### Calculated density and volume per atom of crystals of two elements

The following table holds calculated values of the density and volume per atom for 18 crystals of two elements. The calculations were done with optB88-vdW in VASP 6.6.1. The mean atomic mass in the table was not calculated but follows from the formula of each crystal.

```
crystal    structure  density (g/cm³)  volume per atom (Å³)  mean atomic mass (u)
Au2Pb    cubic Laves            14.96                 22.24                200.38
HgTe     zinc blende             7.46                 36.54                164.09
PbSe       rock salt             7.97                 29.82                143.09
HgSe     zinc blende             7.58                 30.60                139.78
HgS      zinc blende             7.19                 26.88                116.33
InPd       CsCl type            10.21                 18.00                110.62
WC           WC type            15.34                 10.60                 97.93
GaSb     zinc blende             5.33                 29.84                 95.74
SnSe2      CdI2 type             5.70                 26.88                 92.22
HfSi2           Cmcm             7.83                 16.58                 78.22
Ag2O           Pn-3m             7.04                 18.21                 77.25
GaAs     zinc blende             5.08                 23.66                 72.32
Mg3Sb2         P-3m1             3.97                 26.45                 63.29
KBr        rock salt             2.79                 35.43                 59.50
BaO2          I4/mmm             5.51                 17.00                 56.44
MgS         wurtzite             2.06                 22.76                 28.18
SiO2          P6_422             2.40                 13.86                 20.03
MgO2            Pa-3             3.26                  9.56                 18.77
```

The density is highest for WC (15.34 g/cm³) and lowest for MgS (2.06 g/cm³). Where the mean atomic mass is higher, the density is mostly higher too. This does not hold for HgTe and WC. The mean atomic mass of HgTe is higher (164.09 u against 97.93 u), but its density is lower, at 7.46 g/cm³ against 15.34 g/cm³. The atoms of HgTe occupy more room than those of WC (36.54 Å³ against 10.60 Å³ per atom). As density is the mean atomic mass over the volume per atom, this is why HgTe is the less dense crystal even though its atoms are heavier. When one element is exchanged for heavier members of the same group, as in HgS 7.19 g/cm³, HgSe 7.58 g/cm³, HgTe 7.46 g/cm³, the density does not rise or fall throughout. For the 3 crystals that contain magnesium, the mean density is 3.10 g/cm³. For the remaining ones, it is 7.49 g/cm³.